**Calculated maximum shift of a host atom and gap between filled and empty levels for point defects in crystals that contain tantalum**

For 9 point defects in crystals that contain tantalum, the maximum shift of a host atom and gap between filled and empty levels were calculated with PBEsol, using VASP 6.6.1, and the results are collected in the following table.

```json
[
  {"crystal": "TaNbP2", "crystal structure": "Pc", "defect": "Ta-on-P antisite (site 2 of 2), cell of 32 atoms", "max. shift of a host atom (Å)": 0.294, "gap between filled and empty levels (eV)": 0.0},
  {"crystal": "K3TaNb2O9", "crystal structure": "P4mm", "defect": "K vacancy (site 1 of 3), cell of 29 atoms", "max. shift of a host atom (Å)": 0.049, "gap between filled and empty levels (eV)": 0.0},
  {"crystal": "TaNb2P3", "crystal structure": "Cm", "defect": "Ta vacancy (site 1 of 2), cell of 35 atoms", "max. shift of a host atom (Å)": 0.089, "gap between filled and empty levels (eV)": 0.0},
  {"crystal": "Ta2Nb3P5", "crystal structure": "P-6m2", "defect": "P vacancy (site 3 of 3), cell of 29 atoms", "max. shift of a host atom (Å)": 0.040, "gap between filled and empty levels (eV)": 0.0},
  {"crystal": "Mg2TaMoO6", "crystal structure": "R3", "defect": "Mg-on-Ta antisite, cell of 40 atoms", "max. shift of a host atom (Å)": 0.159, "gap between filled and empty levels (eV)": 0.1},
  {"crystal": "Ta3NbO10", "crystal structure": "Amm2", "defect": "O vacancy (site 5 of 6), cell of 27 atoms", "max. shift of a host atom (Å)": 0.274, "gap between filled and empty levels (eV)": 0.7},
  {"crystal": "Ta3SbO10", "crystal structure": "Pm", "defect": "O interstitial, cell of 29 atoms", "max. shift of a host atom (Å)": 0.706, "gap between filled and empty levels (eV)": 1.8},
  {"crystal": "TaNbO5", "crystal structure": "Pmc2_1", "defect": "O interstitial, cell of 29 atoms", "max. shift of a host atom (Å)": 0.493, "gap between filled and empty levels (eV)": 2.0},
  {"crystal": "KLiTa2O6", "crystal structure": "R3", "defect": "O interstitial, cell of 31 atoms", "max. shift of a host atom (Å)": 1.036, "gap between filled and empty levels (eV)": 2.2}
]
```

On the whole, the crystals with the larger gap between filled and empty levels are also those with the larger maximum shift of a host atom. An exception is the Mg-on-Ta antisite in Mg2TaMoO6. Its gap between filled and empty levels of 0.1 eV exceeds the 0.0 eV of the Ta-on-P antisite in TaNbP2, but its maximum shift of a host atom, 0.159 Å, is smaller than that of the Ta-on-P antisite in TaNbP2, 0.294 Å.